The following 9 point defects in crystals that contain arsenic are shown with substitution energy and density of states near the Fermi level. The calculations used PBEsol and were run in Quantum ESPRESSO.

| crystal | crystal structure | defect | substitution energy (eV) | DOS within 0.4 eV of the Fermi level (states/eV per atom) |
|---|---|---|---|---|
| SrMn2As2 | P-3m1 | Al-doped, cell of 30 atoms | 2.42 | 0.83 |
| BaCu2As2 | I4/mmm | Al-doped, cell of 25 atoms | −0.57 | 0.43 |
| Cu4SbAs | P4mm | Ge-doped, cell of 24 atoms | 0.03 | 0.30 |
| NbAsP | C2/m | O-doped, cell of 36 atoms | −0.44 | 0.21 |
| GaInAsN | P3m1 | Pb-doped, cell of 36 atoms | 1.08 | 0.16 |
| Hg2AsI | R3m | Ge-doped, cell of 28 atoms | 0.23 | 0.12 |
| AlGa2AsN2 | P3m1 | Si-doped, cell of 24 atoms | 1.73 | 0.11 |
| BeGeAs2 | R3m | Si-doped, cell of 28 atoms | −0.14 | 0.07 |
| Ga3Sb2As | P3m1 | P-doped, cell of 24 atoms | −0.40 | 0.05 |

Al-doped SrMn2As2 has the highest density of states near the Fermi level in the table, 0.83 states/eV per atom. P-doped Ga3Sb2As has the lowest density of states near the Fermi level, 0.05 states/eV per atom. In this table, the substitution energy does not clearly track the density of states near the Fermi level. The 3 crystals that contain gallium have a mean density of states near the Fermi level of 0.11 states/eV per atom. The rest average 0.33 states/eV per atom. Defect energies are for neutral defects. Atoms are taken from or given to the pure elements.